### Calculated net spin moments per atom of crystals that contain oxygen

For 7 crystals that contain oxygen, the table lists net spin moments per atom. These are calculated values, obtained with r2SCAN in VASP. These calculations start from structures relaxed earlier with PBE. Unlike the other values, the mean atomic mass does not depend on the calculations, only on the formula.

```json
[
  {"crystal": "V3CrO8 (Immm)", "mean atomic mass (u)": 27.7, "net moment per atom (μB)": 0.42},
  {"crystal": "Li2MnZnO4 (P-6m2)", "mean atomic mass (u)": 24.8, "net moment per atom (μB)": 0.38},
  {"crystal": "BaCaV2O6 (P-6m2)", "mean atomic mass (u)": 37.5, "net moment per atom (μB)": 0.01},
  {"crystal": "TiIn3O6 (R3)", "mean atomic mass (u)": 48.8, "net moment per atom (μB)": 0.06},
  {"crystal": "MnO2 (Fd-3m)", "mean atomic mass (u)": 29.0, "net moment per atom (μB)": 1.00},
  {"crystal": "Na2LiOs2O6 (R-3)", "mean atomic mass (u)": 48.1, "net moment per atom (μB)": 0.08},
  {"crystal": "La2FeBiO6 (R-3)", "mean atomic mass (u)": 63.9, "net moment per atom (μB)": 0.50}
]
```

I can't see any clear relation between mean atomic mass and net spin moment per atom in this table. Of all the crystals here, MnO2 has the largest net spin moment per atom (1.00 μB) and BaCaV2O6 the smallest (0.01 μB).